Crystals of three elements: calculated minimum direct gaps

We calculated the minimum direct gaps of 11 crystals of three elements with MS2 as implemented in VASP 6.6.1, and the table that follows reports the values obtained. The geometries entering the calculations had been obtained earlier by relaxation with r2SCAN. Unlike the other columns, the mean atomic mass was not calculated but derived from the formula of each crystal.

| crystal | structure | mean atomic mass (u) | minimum direct gap (eV) |
|---|---|---|---|
| Ge5Te2Se3 | R-3m | 85.5 | 0.222 |
| Pb2SeS | R-3m | 131.4 | 0.498 |
| AlGa2Sb3 | Pm | 88.6 | 0.633 |
| LaCuTe2 | R-3m | 114.4 | 1.287 |
| Rb2TeI6 | Fm-3m | 117.8 | 1.751 |
| CoCuO2 | R-3m | 38.6 | 1.821 |
| SiPb2Se4 | P2_1/c | 108.3 | 1.975 |
| ScNbO4 | P-4m2 | 33.6 | 2.328 |
| NbBiO4 | Cmc2_1 | 61.0 | 2.927 |
| Ca4Te3Se | P-4m2 | 77.8 | 2.987 |
| NaNO2 | Imm2 | 17.2 | 3.068 |

The calculated minimum direct gap reaches its largest value for NaNO2, namely 3.068 eV, and its smallest for Ge5Te2Se3, namely 0.222 eV. On the whole, the minimum direct gap is smaller where the mean atomic mass is higher, even if not every pair of crystals follows this pattern. An exception to the trend appears when Rb2TeI6 is compared with Ge5Te2Se3. The mean atomic mass of Rb2TeI6, 117.8 u, is higher than that of Ge5Te2Se3, 85.5 u, and still its minimum direct gap is larger, 1.751 eV against 0.222 eV. Splitting the table into the 4 crystals that contain oxygen and the rest, we obtain mean minimum direct gap values of 2.536 eV and 1.336 eV, respectively.